Crystals that contain phosphorus and their computed formation energy and Poisson's ratio

I calculated the formation energy and Poisson's ratio of 10 crystals that contain phosphorus with MACE-MPA-0, using MACE, and put the results in the table below.

```
crystal            formation energy (eV/atom)  Poisson's ratio
VMoP2 (Imm2)                            −0.73             0.22
Ta2Nb2AsP3 (Pm)                         −0.84             0.27
Ga6P5N (P31m)                           −0.36             0.27
Eu3Zn6AsP5 (P31m)                       −0.74             0.27
Ga3AsP2 (P3m1)                          −0.40             0.27
WMoSbAsP2 (Cm)                          −0.13             0.29
AlGa7As7P (Cm)                          −0.38             0.29
Ta2P3 (P-6m2)                           −0.68             0.29
Mn3Fe3SbP2 (P-6)                        −0.31             0.32
AlSb3As2P2 (Pm)                          0.00             0.34
```

Of all the entries, AlSb3As2P2 comes out with the highest formation energy (0.00 eV/atom), while the lowest formation energy belongs to Ta2Nb2AsP3 (−0.84 eV/atom). I see a tendency for a higher Poisson's ratio to come with a higher formation energy, with a few entries that don't follow it. It doesn't hold for every pair. For Ta2P3 I get a Poisson's ratio of 0.29 and a formation energy of −0.68 eV/atom, for Ga6P5N a Poisson's ratio of 0.27 and a formation energy of −0.36 eV/atom, so Ta2P3 has the higher Poisson's ratio but its formation energy is lower. Taking only the 3 crystals that contain antimony, the average formation energy is −0.15 eV/atom. The remaining crystals average −0.59 eV/atom.